# Crystals of space group P2_1/m: density and mean nearest-neighbour distance

We calculated the density and mean nearest-neighbour distance of 13 crystals of space group P2_1/m. The method was LDA, and the program was VASP. Unlike the other columns, the mean atomic mass is not computed. It is fixed by the composition.

```
crystal	density (g/cm³)	mean atomic mass (u)	mean nearest-neighbour distance (Å)
TiW	12.5	115.9	2.67
CuAg2Sn	10.2	99.5	2.71
NiRuGe2	9.2	76.3	2.38
NiPdGe2	9.1	77.6	2.37
Hf2GeN4	8.1	69.4	1.93
BiSbTe3	7.3	142.7	3.01
Ti2CoCu	7.0	54.6	2.40
LaYO3	6.5	55.2	2.26
HfTi3Si4	6.1	54.3	2.47
In2TeS	6.1	97.3	2.73
TiMoSi2	5.9	50.0	2.49
Al4CoNi3Si4	4.7	37.9	2.31
Si7Sn	3.1	39.4	2.37
```

Crystals with a higher mean atomic mass tend to have a higher density. The trend is not strict. An example against the trend is BiSbTe3. Its mean atomic mass of 142.7 u exceeds the 76.3 u of NiRuGe2. Its density of 7.3 g/cm³ is nonetheless lower than that of NiRuGe2, which is 9.2 g/cm³. The volume per atom is 32.363 Å³ in BiSbTe3 and 13.710 Å³ in NiRuGe2. This explains why BiSbTe3 is the less dense of the two despite its heavier atoms. Density is the ratio of mean atomic mass to volume per atom, and the volume term dominates here. The mean density is 5.0 g/cm³ for the 4 crystals that contain silicon. It is 8.4 g/cm³ for all other crystals listed.